Calculated density of states near the Fermi level, surface energy and work function of films with (101) faces

For 12 films with (101) faces, the following table gives the density of states near the Fermi level, surface energy and work function as calculated with PBEsol in Quantum ESPRESSO.

| crystal | crystal structure | film | DOS within 0.2 eV of the Fermi level (states/eV per atom) | surface energy (J/m²) | work function (eV) |
|---|---|---|---|---|---|
| Ba2Mg(101) | I4/mcm | 11.2 Å | 1.6 | 0.37 | 2.48 |
| AuPt(101) | P4/mmm | 3.7 Å | 1.3 | 1.60 | 5.40 |
| CuIr2(101) | I4/mcm | 5.3 Å | 1.2 | 1.92 | 5.18 |
| Co2B(101) | I4/mcm | 8.0 Å | 1.2 | 3.14 | 4.82 |
| NiMo2(101) | I4/mcm | 7.4 Å | 1.2 | 3.05 | 4.68 |
| Zr2Si(101) | I4/mcm | 6.2 Å | 1.1 | 2.19 | 3.34 |
| TlNi2S2(101) | I4/mmm | 10.7 Å | 0.9 | 0.49 | 4.88 |
| AlPt3(101) | I4/mcm | 8.9 Å | 0.9 | 2.01 | 5.29 |
| KFe2As2(101) | I4/mmm | 7.1 Å | 0.8 | 1.02 | 3.96 |
| LaRu2P2(101) | I4/mmm | 7.5 Å | 0.8 | 1.76 | 4.72 |
| SrNi2Ge2(101) | I4/mmm | 3.8 Å | 0.4 | 1.15 | 4.54 |
| NiRuSi4(101) | P4/mmm | 12.7 Å | 0.3 | 1.16 | 5.04 |

Comparing the surface energy with the work function, we see no consistent pattern in this table.